# Computed values of maximum zone-centre phonon frequency without LO shift and mean nearest-neighbour distance for crystals of four elements

VASP 6.6.1 calculations with LDA provided the maximum zone-centre phonon frequency without LO shift and mean nearest-neighbour distance of the 10 crystals of four elements in the table.

<table>
<tr><th>crystal</th><th>structure</th><th>max. phonon at Γ, no LO shift (cm⁻¹)</th><th>mean nearest-neighbour distance (Å)</th></tr>
<tr><td>SnPbSeS</td><td>P4/mmm</td><td>118.02</td><td>2.937</td></tr>
<tr><td>Mg2HgSeS2</td><td>Cm</td><td>361.24</td><td>2.457</td></tr>
<tr><td>NaAg2SbS4</td><td>I-42m</td><td>359.88</td><td>2.439</td></tr>
<tr><td>SrVSeO2</td><td>P4/mmm</td><td>412.79</td><td>2.210</td></tr>
<tr><td>BaAlSiH</td><td>P3m1</td><td>1243.33</td><td>2.129</td></tr>
<tr><td>Ba2CaWO6</td><td>I4/m</td><td>834.09</td><td>2.115</td></tr>
<tr><td>ScTaSn2O6</td><td>P4/mmm</td><td>788.57</td><td>2.114</td></tr>
<tr><td>Sr2TiSnO6</td><td>I4/m</td><td>808.30</td><td>2.072</td></tr>
<tr><td>KCu2BN2</td><td>I4/mmm</td><td>1644.56</td><td>1.830</td></tr>
<tr><td>AlBAsN</td><td>R3m</td><td>881.08</td><td>1.780</td></tr>
</table>

The maximum zone-centre phonon frequency without LO shift tends to fall as the mean nearest-neighbour distance rises across the table. BaAlSiH departs from this tendency: its mean nearest-neighbour distance is larger than that of Sr2TiSnO6 (2.129 Å against 2.072 Å), yet its maximum zone-centre phonon frequency without LO shift is higher (1243.33 cm⁻¹ against 808.30 cm⁻¹).